The table collects calculated density of states near the Fermi level and Fermi velocity for 10 crystals that contain indium. The method was PBEsol, and the program VASP. The calculations use structures that had previously been relaxed with PBE. The column for mean atomic mass is included for comparison. It is fixed by the formula rather than obtained from the calculations.

```
crystal           DOS within 0.2 eV of the Fermi level (states/eV per atom)  mean atomic mass (u)  mean Fermi velocity (×10⁵ m/s)
InSn (P4/mmm)                                                         0.501                   117                            10.9
In2Ag (I4/mmm)                                                        0.435                   113                            11.5
TiIn (WC type)                                                        1.309                    81                             2.6
GaInP2 (C2/m)                                                         0.568                    62                             6.6
In2NiSn (P4/mmm)                                                      0.497                   102                             7.3
InCu2Sb (P-6m2)                                                       0.319                    91                             9.8
AlInSbN (P3m1)                                                        0.228                    69                             4.4
GaInSb2 (C2/m)                                                        0.419                   107                             9.5
InSn (Cmme)                                                           0.470                   117                            10.1
InTl (R-3m)                                                           0.500                   160                            11.4
```

The Fermi velocity ranges from 2.6 ×10⁵ m/s for TiIn to 11.5 ×10⁵ m/s for In2Ag. Crystals with a higher mean atomic mass mostly have a higher Fermi velocity as well. An exception is TiIn: its mean atomic mass is higher than that of GaInP2 (81 u against 62 u), yet its Fermi velocity is lower (2.6 ×10⁵ m/s against 6.6 ×10⁵ m/s).